Elastic constant C12, transverse speed of sound and volume per atom for crystals that contain barium

For 10 crystals that contain barium, I calculated the elastic constant C12, transverse speed of sound and volume per atom with PBEsol, using VASP. The values are collected below.

```
crystal    structure  C12 (GPa)  transverse speed of sound (km/s)  volume per atom (Å³)
Ba2ScTaO6     P4/mmm      88.70                              3.74                13.927
BaSbPO2       P4/mmm      82.15                              3.02                18.153
BaCaZr2O6     P4/mmm      83.64                              3.78                14.199
Ba3SeS2        P-3m1      24.75                              2.30                32.813
BaTeS2       P-42_1m      33.39                              2.41                25.497
KBaNbPbO6      F-43m      77.43                              3.49                14.160
BaAgSF        P4/nmm      34.78                              2.17                20.133
BaLiAs      P6_3/mmc      16.91                              2.51                26.347
BaPdTe        I4_1md      33.31                              1.86                28.316
BaBe2P2       I4/mmm      18.36                              3.52                17.419
```

As a rule, though not without exceptions, a higher transverse speed of sound goes together with a smaller volume per atom in this table. This does not hold for BaLiAs and BaAgSF. Although the transverse speed of sound of BaLiAs is higher (2.51 km/s compared with 2.17 km/s), its volume per atom is larger (26.347 Å³ compared with 20.133 Å³).